VASP was used to compute the ionisation energy and electron affinity of 9 films with (11-20) faces that contain carbon with PBE. The table collects the results.

| crystal | crystal structure | film | ionisation energy (eV) | electron affinity (eV) |
|---|---|---|---|---|
| BaMgC2O6(11-20) | R-3m | 10.2 Å | 6.44 | 2.624 |
| SiC(11-20) | wurtzite | 6.2 Å, H-capped | 5.28 | 1.855 |
| SiPbC2(11-20) | P6_3mc | 3.4 Å | 4.74 | 4.219 |
| SiGe5C2(11-20) | – | 7 Å, Si at the surface | 4.67 | 4.453 |
| Ge2Sn3C(11-20) | P3m1 | 4.1 Å | 4.47 | 4.046 |
| TaSiC2(11-20) | R3m | 6.4 Å | 4.24 | 4.056 |
| GePb4C3(11-20) | P3m1 | 9.8 Å | 4.18 | 4.114 |
| TiSiC2(11-20) | P6_3mc | 4.8 Å | 4.17 | 4.073 |
| Cs2PdC2(11-20) | P-3m1 | 5.8 Å | 1.51 | 0.719 |

At the top for electron affinity stands SiGe5C2(11-20), with 4.453 eV. At the bottom stands Cs2PdC2(11-20), with 0.719 eV. There is no obvious pattern between the ionisation energy and the electron affinity in these data. On average, the electron affinity is 4.204 eV for the 3 crystals that contain germanium, and 2.924 eV for the others.